**Band gaps for crystals that contain oxygen: calculated values**

For 8 crystals that contain oxygen, the band gaps were calculated with rVV10+U, using VASP, and are collected in the following table. The calculations were done on structures that had previously been relaxed with PBE. The mean atomic mass is listed for reference. It follows from the formula and is not a result of the calculations.

| crystal | band gap (eV) | mean atomic mass (u) |
|---|---|---|
| V2ZnCdO7 (C2) | 2.75 | 35.6 |
| NbVZnCdO7 (P1) | 3.06 | 39.4 |
| Nb2ZnCdO7 (C2) | 3.11 | 43.2 |
| Cr2BiPO6 (R3) | 1.36 | 44.0 |
| Cr2BiAsO6 (R3) | 1.28 | 48.4 |
| YCr2BiO6 (R3) | 1.83 | 49.8 |
| Cr2BiSbO6 (R3) | 0.98 | 53.1 |
| WMoO4 (P-42_1m) | 0.00 | 57.3 |

Where the mean atomic mass is higher, the band gap is mostly smaller. Against this tendency, Nb2ZnCdO7 has a higher mean atomic mass than V2ZnCdO7 (43.2 u against 35.6 u) and still a larger band gap (3.11 eV against 2.75 eV).